# Table of calculated gap between filled and empty levels and change in volume per atom: point defects in crystals that contain lanthanum

For 14 point defects in crystals that contain lanthanum, the gap between filled and empty levels and change in volume per atom were calculated with PBE, using VASP 6.6.1. The results are given in the table below.

```
crystal    crystal structure                      defect  gap between filled and empty levels (eV)  change in volume (%)
LaYTa2O8                  P2                    12.5% Cl                                      0.11                17.365
LaClO                 P4/nmm  As-doped, cell of 24 atoms                                      0.25                 7.250
La5YO9                    R3   P-doped, cell of 30 atoms                                      0.00                 4.587
La2O3                  P-3m1  Cl-doped, cell of 30 atoms                                      0.00                 3.961
Ba2LaSbO6                R-3   P-doped, cell of 40 atoms                                      0.37                 3.316
LaCuSO                P4/nmm  Sb-doped, cell of 32 atoms                                      0.00                 2.850
LaTaSi2O8              I-4m2  Ge-doped, cell of 36 atoms                                      2.89                 1.165
LaLuTa2O8                 C2  Hf-doped, cell of 24 atoms                                      0.00                 0.610
LaHO                  P4/nmm                     6.25% N                                      0.26                 0.381
BaLaGaO4          P2_12_12_1  Ge-doped, cell of 28 atoms                                      0.30                −0.351
La2SeO2                P-3m1   S-doped, cell of 30 atoms                                      2.44                −0.770
LaFe2BiO6                 R3  Co-doped, cell of 30 atoms                                      0.00                −0.794
LaLuY2O6                P3m1  Zr-doped, cell of 30 atoms                                      0.00                −1.011
LaNbO4                I4_1/a   Y-doped, cell of 24 atoms                                      4.00                −3.228
```

The change in volume per atom does not follow the gap between filled and empty levels in any clear way across this set.